The mean nearest-neighbour distance and formation energy reported here for 9 crystals of space group Cm are calculated values. I obtained them with MACE-MPA-0, as implemented in MACE 0.3.16, and list them in the table.

| crystal | mean nearest-neighbour distance (Å) | formation energy (eV/atom) |
|---|---|---|
| Al3Ga2AsN6 | 1.911 | -0.6874 |
| MgZnGe2O4 | 1.974 | -1.5632 |
| Zn4S3O | 2.176 | -0.9170 |
| Sc3Ga2InN6 | 2.187 | -0.9390 |
| Ti7NiSi8 | 2.434 | -0.6594 |
| Ga3In3AsP5 | 2.455 | -0.2834 |
| Al3Ga5As8 | 2.478 | -0.4032 |
| Cd2SeS | 2.608 | -0.6403 |
| GaIn4Sb2As3 | 2.666 | -0.1863 |

As a rule, though not without exception, a crystal with a higher formation energy also has a larger mean nearest-neighbour distance here. This does not hold for Al3Ga2AsN6 and Sc3Ga2InN6. Although Al3Ga2AsN6 has the higher formation energy (-0.6874 eV/atom against -0.9390 eV/atom), its mean nearest-neighbour distance (1.911 Å) is smaller than that of Sc3Ga2InN6 (2.187 Å). Of the crystals in the table, GaIn4Sb2As3 has the highest formation energy, -0.1863 eV/atom, and MgZnGe2O4 has the lowest, -1.5632 eV/atom.